## Electronic permittivity and minimum direct gap of crystals that contain barium

For 8 crystals that contain barium, the table gives the electronic permittivity and minimum direct gap as calculated in Quantum ESPRESSO at the PBE level. All structures had been relaxed beforehand with PBEsol. The mean atomic mass is not a calculated result. It follows directly from the formula.

\begin{tabular}{lrrr}
\hline
crystal & electronic relative permittivity & mean atomic mass (u) & minimum direct gap (eV) \\
\hline
BaSrTi2O6 (Amm2) & 6.06 & 42 & 2.32 \\
BaTiO3 (Amm2) & 5.93 & 47 & 2.55 \\
BaTiO3 (cubic perovskite) & 6.57 & 47 & 1.98 \\
BaZrO3 (cubic perovskite) & 4.87 & 55 & 3.44 \\
BaF2 (fluorite) & 2.36 & 58 & 6.95 \\
Ba2ZrHfO6 (Fm-3m) & 4.73 & 64 & 3.46 \\
Ba2YTaO6 (Fm-3m) & 4.61 & 64 & 3.53 \\
Ba2LaTaO6 (Fm-3m) & 4.63 & 69 & 3.61 \\
\hline
\end{tabular}

The minimum direct gap and the electronic permittivity tend to move in opposite directions: a larger minimum direct gap usually comes with a lower electronic permittivity. Ba2LaTaO6 and Ba2YTaO6 run counter to this tendency. The minimum direct gap of Ba2LaTaO6 (3.61 eV) exceeds that of Ba2YTaO6 (3.53 eV), whereas the electronic permittivity of Ba2LaTaO6 (4.63) is higher than that of Ba2YTaO6 (4.61). The minimum direct gap ranges from 1.98 eV for BaTiO3 (cubic perovskite) to 6.95 eV for BaF2.

Not all of these crystals are necessarily possible to make, and calculations of this kind cannot decide this. Some exist only on paper.